Here are 9 crystals that contain hydrogen with their maximum zone-centre phonon frequency without LO shift, band gap and formation energy, all calculated with PBEsol in VASP 6.6.1.

| crystal | structure | max. phonon at Γ, no LO shift (cm⁻¹) | band gap (eV) | formation energy (eV/atom) |
|---|---|---|---|---|
| Pb2HN | R-3m | 423.0 | 0.000 | 0.4734 |
| CsTiTlH6 | P3m1 | 1574.0 | 1.524 | 0.0381 |
| CsNaMnH6 | F-43m | 1699.1 | 2.238 | -0.0302 |
| SrLi2CdH6 | P4/mmm | 1579.5 | 0.000 | -0.1237 |
| NaCuH2S2 | C2 | 2378.7 | 2.431 | -0.3631 |
| ZrH | P4_2/mmc | 1347.5 | 0.000 | -0.4953 |
| CaLiH3 | cubic perovskite | 1267.4 | 1.053 | -0.5361 |
| SrScGeH | P-6m2 | 800.8 | 0.000 | -0.6062 |
| Ba2H3NO6 | P-62m | 3666.8 | 2.558 | -1.6587 |

I see a tendency for the maximum zone-centre phonon frequency without LO shift to be higher in crystals whose band gap is larger. Against this tendency, CaLiH3 has a larger band gap than SrLi2CdH6 (1.053 eV against 0.000 eV) and yet a lower maximum zone-centre phonon frequency without LO shift (1267.4 cm⁻¹ against 1579.5 cm⁻¹). Ba2H3NO6 has the highest maximum zone-centre phonon frequency without LO shift in the table, 3666.8 cm⁻¹, and Pb2HN the lowest, 423.0 cm⁻¹.